Computed density of states near the Fermi level, change in volume per atom and distance to the site's neighbours: antimony-doped crystals

Each row of the table below is one of 12 antimony-doped crystals. The columns give the density of states near the Fermi level, change in volume per atom and distance to the site's neighbours, which we calculated with PBE+D3(BJ) in VASP 6.6.1.

| crystal | crystal structure | defect | DOS within 0.4 eV of the Fermi level (states/eV per atom) | change in volume (%) | mean distance to neighbours (Å) |
|---|---|---|---|---|---|
| TiNbMo2S8 | P3m1 | Sb-doped, cell of 36 atoms | 0.41 | 2.91 | 2.610 |
| ZrHf2TeSe5 | P3m1 | Sb-doped, cell of 36 atoms | 0.21 | -0.73 | 2.955 |
| NbWTe2Se2 | P3m1 | Sb-doped, cell of 24 atoms | 0.46 | -0.78 | 2.933 |
| Sn2Te2SeS | P3m1 | Sb-doped, cell of 24 atoms | 0.47 | 0.96 | 2.693 |
| NbMoSe4 | P-6m2 | Sb-doped, cell of 24 atoms | 0.38 | 0.33 | 2.920 |
| TaMo3Te2S6 | P-6m2 | Sb-doped, cell of 36 atoms | 0.28 | -0.40 | 2.792 |
| TaNbSe2S2 | P-6m2 | Sb-doped, cell of 24 atoms | 0.53 | 3.33 | 2.644 |
| HfTiSe3S | P3m1 | Sb-doped, cell of 24 atoms | 0.31 | 0.33 | 2.810 |
| ZrTeSe | P-6m2 | Sb-doped, cell of 24 atoms | 0.48 | 2.44 | 2.889 |
| TaSn2Se6 | P-3m1 | Sb-doped, cell of 36 atoms | 0.30 | 0.24 | 2.739 |
| ZrPtTeSe3 | P3m1 | Sb-doped, cell of 24 atoms | 0.37 | -0.55 | 2.645 |
| TiS2 | CdI2 type | Sb-doped, +1.5% biaxial strain in the (0001) plane, cell of 27 atoms | 0.38 | 0.65 | 2.839 |

As a rule, a higher density of states near the Fermi level went along with a larger change in volume per atom in this table. The rule was a tendency, and it had exceptions. Not all crystals followed this. Compared with Sb-doped HfTiSe3S, Sb-doped NbWTe2Se2 had a higher density of states near the Fermi level, 0.46 states/eV per atom against 0.31 states/eV per atom, and still a smaller change in volume per atom, -0.78 % against 0.33 %.